Calculations with PBEsol in FLEUR were carried out for 14 films that contain oxygen. The table gives the resulting surface energy and band gap.

```
crystal       crystal structure    film  surface energy (J/m²)  band gap (eV)
MgSnO2(010)              P2_1/m   7.0 Å                  0.781           1.74
LiGaO2(001)            I4_1/amd  10.7 Å                  1.154           1.56
IrO2(100)                rutile  11.2 Å                  2.270           0.00
MnO(001)              rock salt  10.8 Å                  0.655           0.00
Ba2RuO4(001)             I4/mmm  20.0 Å                  0.443           0.00
MgO(001)              rock salt  16.8 Å                  1.008           3.83
ScInO3(100)                C2/m  11.5 Å                  0.997           2.06
ZnO(001)              rock salt  17.1 Å                  0.770           0.81
Bi2TeO2(101)             I4/mmm   7.6 Å                  0.493           0.96
Gd2O3(0001)               P-3m1  17.5 Å                  0.863           2.97
CaO(001)              rock salt  14.3 Å                  0.731           3.33
CdO(110)              rock salt  10.0 Å                  1.349           0.00
Y2O3(0001)                 R-3c  10.0 Å                  1.523           2.57
ZrTiO4(010)                P2/c  11.0 Å                  1.576           2.77
```

In this table, the surface energy shows no clear dependence on the band gap.